This table covers 13 crystals of four elements. The Debye temperature and Young's modulus shown for each were computed with MACE-MPA-0+D3(BJ), and the runs were done in MACE.

| crystal | structure | elastic Debye temperature (K) | Young's modulus (GPa) |
|---|---|---|---|
| MgZnHgTe3 | Cm | 168 | 39.7 |
| Cu2HgSiTe4 | I-42m | 188 | 50.3 |
| Zn2Cd2TeSe3 | Fmm2 | 195 | 45.5 |
| In4SbAs2P | P3m1 | 210 | 53.9 |
| Zn3Cd2HgS6 | Pm | 245 | 58.1 |
| MgZn2Sn3O6 | Pm | 289 | 67.6 |
| Na3LiNb4O12 | C2 | 350 | 65.4 |
| BaHf2PbO6 | Pmm2 | 413 | 214.8 |
| Zn2GaIn3O8 | R-3m | 440 | 158.7 |
| Na2ZnSnO4 | P1 | 481 | 143.5 |
| Ba2ScTaO6 | P4/mmm | 507 | 239.2 |
| HfTiAl4O10 | Amm2 | 656 | 234.1 |
| SiGe2SnO8 | P-1 | 721 | 334.2 |

The Debye temperature and the Young's modulus tend to move in the same direction here, so crystals with a higher Debye temperature generally have a higher Young's modulus. The trend does not hold for Na2ZnSnO4 and BaHf2PbO6. With 481 K against 413 K, Na2ZnSnO4 has the higher Debye temperature, and still its Young's modulus, at 143.5 GPa, is lower than that of BaHf2PbO6, at 214.8 GPa. The Young's modulus spans from 39.7 GPa for MgZnHgTe3 to 334.2 GPa for SiGe2SnO8.